### Formation energy and effective electron mass of crystals of three elements from calculation

The following table gives formation energy and effective electron mass for 15 crystals of three elements. The values were obtained with r2SCAN, as implemented in GPAW. The mean atomic mass is not a calculated result but follows directly from the formula.

| crystal | formation energy (eV/atom) | mean atomic mass (u) | electron mass (mₑ) |
|---|---|---|---|
| Cd4Te3Se (Cm) | −0.598 | 113.9 | 0.095 |
| InTl3S4 (I422) | −0.297 | 107.0 | 0.293 |
| Ge7Te6Se (R3) | −0.050 | 96.6 | 0.197 |
| Al2GaSb3 (Imm2) | −0.265 | 81.5 | 0.170 |
| YBi3Cl12 (Im-3m) | −1.427 | 71.3 | 0.265 |
| NaAgSe (P4/mmm) | −0.658 | 69.9 | 0.108 |
| HfTiS4 (P2_1/m) | −1.566 | 59.1 | 0.521 |
| CuBiF4 (R-3m) | −1.923 | 58.1 | 0.884 |
| NaTaN2 (R-3m) | −1.107 | 58.0 | 0.631 |
| ScAlAs2 (P-4m2) | −0.807 | 55.4 | 0.485 |
| MgSb2O6 (P-42_1m) | −1.845 | 40.4 | 0.264 |
| MgZn3O4 (Pm) | −1.927 | 35.6 | 0.244 |
| YAlO3 (cubic perovskite) | −3.499 | 32.8 | 0.473 |
| SiGeO4 (Fmmm) | −2.232 | 27.5 | 0.540 |
| Ca2FeH6 (Fm-3m) | −0.598 | 15.8 | 1.080 |

As a tendency, the formation energy is higher for the crystals with a higher mean atomic mass. CuBiF4 and Ca2FeH6 run against this tendency. The mean atomic mass is 58.1 u for CuBiF4 and 15.8 u for Ca2FeH6, but the formation energy of CuBiF4, −1.923 eV/atom, is lower than that of Ca2FeH6, −0.598 eV/atom.